Films that contain carbon: mean nearest-neighbour distance and surface energy

This table gives the mean nearest-neighbour distance and surface energy of 11 films that contain carbon. The values come from SevenNet-l3i5 calculations run in SevenNet.

| crystal | crystal structure | film | mean nearest-neighbour distance (Å) | surface energy (J/m²) |
|---|---|---|---|---|
| Ta2C(001) | Pbcn | 5.4 Å | 2.10 | 2.715 |
| Nb2CrCN2(001) | Immm | 13.8 Å | 2.08 | 1.878 |
| ZrSiC2(11-20) | R3m | 6.6 Å | 1.93 | 1.025 |
| WC(11-20) | WC type | 8.8 Å | 2.14 | 4.939 |
| Zr2CS(11-20) | P6_3/mmc | 5.1 Å | 2.33 | 1.708 |
| NbSiC2(10-10) | P6_3mc | 11.0 Å | 1.92 | 1.584 |
| YCN(010) | C2/m | 9.3 Å | 1.68 | 1.022 |
| VGaC2(11-20) | P3m1 | 8.4 Å | 1.88 | 1.120 |
| ZrHfC2(10-10) | R-3m | 4.7 Å | 2.15 | 3.508 |
| Ti3NbAl2C2(11-20) | P3m1 | 6.1 Å | 2.22 | 2.152 |
| Al2TeC(11-20) | R3m | 9.0 Å | 2.08 | 0.513 |

Zr2CS(11-20) has the largest mean nearest-neighbour distance, with 2.33 Å. YCN(010) has the smallest, with 1.68 Å. The mean nearest-neighbour distance and the surface energy tend to rise together. Where the mean nearest-neighbour distance is larger, the surface energy is mostly higher too. Zr2CS(11-20) and Ta2C(001) go against this tendency. Zr2CS(11-20) has the larger mean nearest-neighbour distance of the two (2.33 Å against 2.10 Å). Yet its surface energy is lower (1.708 J/m² against 2.715 J/m²). Ta2C(001) and Al2TeC(11-20) have nearly the same mean nearest-neighbour distance, at 2.10 Å and 2.08 Å. Their values of the surface energy differ clearly, at 2.715 J/m² and 0.513 J/m².